# Computed maximum zone-centre phonon frequency without LO shift, elastic constant C44 and elastic constant C11 for a set of crystals that contain palladium

The table lists the maximum zone-centre phonon frequency without LO shift, elastic constant C44 and elastic constant C11 of 12 crystals that contain palladium. We calculate all values with PBEsol in VASP.

```
crystal        structure  max. phonon at Γ, no LO shift (cm⁻¹)  C44 (GPa)  C11 (GPa)
Rb2PdC2            P-3m1                                  1823        5.0      36.14
Hf2Al3Pd            R-3m                                   478       79.9     255.33
Co3PdSi3Ge            R3                                   399       81.7     315.48
V6PdPt              Pm-3                                   285       77.5     407.87
ScPdP       half-Heusler                                   266       62.7     164.72
Mg2Pd       antifluorite                                   261       16.6      98.61
AlPd3         Cu3Au type                                   240       96.6     237.28
TiPd              P4/mmm                                   232       91.8     270.22
Pd3Mo             I4/mmm                                   225      139.8     332.93
MgAgPdSn           F-43m                                   223       56.3     112.47
PdPtSe2            P-3m1                                   180        5.3     152.53
MnPd2Sb          Heusler                                   165       60.5     137.98
```

No systematic connection between maximum zone-centre phonon frequency without LO shift and elastic constant C11 appears in these data. Pd3Mo and MgAgPdSn have nearly the same maximum zone-centre phonon frequency without LO shift (225 cm⁻¹ and 223 cm⁻¹) but clearly different elastic constant C11 (332.93 GPa and 112.47 GPa). Of all entries, Rb2PdC2 shows the highest maximum zone-centre phonon frequency without LO shift, at 1823 cm⁻¹, while MnPd2Sb shows the lowest maximum zone-centre phonon frequency without LO shift, at 165 cm⁻¹.